### Computed surface energy and mean nearest-neighbour distance for a set of films with (0001) faces

This table contains 9 films with (0001) faces. Their surface energy and mean nearest-neighbour distance were not taken from experiment but calculated with PET-OMAD-S in UPET.

```
crystal       crystal structure    film  surface energy (J/m²)  mean nearest-neighbour distance (Å)
Sb(0001)                   R-3m  18.4 Å                   0.28                               2.9142
In3Ni2(0001)              P-3m1   5.4 Å                   1.11                               2.6256
GaP(0001)                  R-3m   6.4 Å                   0.98                               2.2414
NbMo2(0001)           CdI2 type   5.6 Å                   3.20                               2.5463
Al2Sn(0001)              P6_222  13.0 Å                   0.54                               2.8754
Ge(0001)               P6_3/mmc   5.0 Å                   0.32                               2.8168
Ag(0001)               P6_3/mmc  16.4 Å                   0.97                               2.8566
Ga2O3(0001)                R-3c   6.7 Å                   1.01                               1.8671
Cu(0001)                    hcp   8.3 Å                   1.63                               2.5117
```

The mean nearest-neighbour distance ranges from 1.8671 Å for Ga2O3(0001) to 2.9142 Å for Sb(0001). For most crystals in the table, a higher surface energy is accompanied by a smaller mean nearest-neighbour distance. An exception to this tendency is NbMo2(0001): its surface energy is higher than that of Ga2O3(0001) (3.20 J/m² against 1.01 J/m²), yet its mean nearest-neighbour distance is larger (2.5463 Å against 1.8671 Å). Likewise, a higher surface energy is obtained for In3Ni2(0001) than for GaP(0001) (1.11 J/m² against 0.98 J/m²), while the mean nearest-neighbour distance of In3Ni2(0001), at 2.6256 Å, is larger than the 2.2414 Å computed for GaP(0001).